Crystals that contain barium: mean nearest-neighbour distance, density and bulk modulus

The 8 crystals that contain barium in the table come with their mean nearest-neighbour distance, density and bulk modulus. These are PBEsol+U results from the unnamed code.

```
crystal     structure  mean nearest-neighbour distance (Å)  density (g/cm³)  bulk modulus (GPa)
BaCaZr2O6       Fm-3m                                 2.24            5.329                 165
BaSrZrTiO6      F-43m                                 2.16            5.773                 173
Ba2ZrTiO6      P4/mmm                                 2.17            6.208                 168
Ba2ZrSnO6      P4/mmm                                 2.24            6.737                 158
BaSrHfTiO6       Pmmm                                 2.16            6.910                 175
Ba2ZrHfO6      P4/mmm                                 2.25            7.337                 166
BaCaHf2O6       Fm-3m                                 2.23            7.497                 171
BaSrHf2O6        Cmmm                                 2.20            8.031                 162
```

Of all entries, BaSrHfTiO6 has the highest bulk modulus, 175 GPa. Ba2ZrSnO6 has the lowest one, 158 GPa. On the whole, the bulk modulus is lower in crystals whose mean nearest-neighbour distance is larger. Ba2ZrHfO6 and BaSrHf2O6 go against this tendency. Ba2ZrHfO6 has the larger mean nearest-neighbour distance (2.25 Å against 2.20 Å), but its bulk modulus is higher (166 GPa against 162 GPa). The 3 crystals that contain titanium have a mean bulk modulus of 172 GPa. The others average 164 GPa.